**Crystals that contain gallium: Fermi velocity and density of states near the Fermi level**

This table holds Fermi velocity and density of states near the Fermi level for 10 crystals that contain gallium. The values come from r2SCAN calculations in VASP 6.6.1.

```
crystal,mean Fermi velocity (×10⁵ m/s),DOS within 0.2 eV of the Fermi level (states/eV per atom)
VGa2 (P6/mmm),2.78,0.68
V2Ga (I4/mmm),2.89,0.85
ZrGa (WC type),3.42,1.18
GaRu3 (I4/mmm),3.70,1.11
TiGa3 (Cu3Au type),6.16,0.52
LiGa2Ru (Heusler),7.40,0.39
GaAu3 (Cu3Au type),9.96,0.34
LiGa2Ni (Heusler),10.39,0.23
LiGaAg2 (Heusler),12.71,0.26
GaSi (rock salt),14.15,0.40
```

ZrGa has the highest density of states near the Fermi level in the table (1.18 states/eV per atom), and LiGa2Ni has the lowest (0.23 states/eV per atom). As a rule, a higher Fermi velocity goes with a lower density of states near the Fermi level in this table. Compare ZrGa and VGa2: the Fermi velocity is 3.42 ×10⁵ m/s against 2.78 ×10⁵ m/s, the density of states near the Fermi level 1.18 states/eV per atom against 0.68 states/eV per atom, so ZrGa combines a higher Fermi velocity with a density of states near the Fermi level that is higher. The 3 crystals that contain lithium have a mean density of states near the Fermi level of 0.29 states/eV per atom, the others one of 0.73 states/eV per atom.